The table lists the density, maximum atomic spin moment and lattice parameter c of 9 crystals of space group R3c. All values were calculated with PBE in GPAW.

```
crystal,density (g/cm³),max. spin moment of an atom (μB),c (Å)
TiVO3,4.6,2.06,14.4067
TiMnO3,4.6,4.17,14.0237
ZrFeO3,5.5,3.37,14.2898
MnGeO3,5.6,4.29,13.3165
CrInO3,6.3,2.70,13.8751
ZrMnO3,5.2,4.25,14.5722
YTiO3,5.0,0.72,14.0480
TiFeO3,4.8,3.39,13.8134
TlNiO3,9.3,0.50,13.3246
```

We find no clear link between density and maximum atomic spin moment in these crystals. On average, the maximum atomic spin moment is 4.24 μB for the 3 crystals that contain manganese. For the rest, it is 2.12 μB. The maximum atomic spin moment ranges from 0.50 μB for TlNiO3 to 4.29 μB for MnGeO3.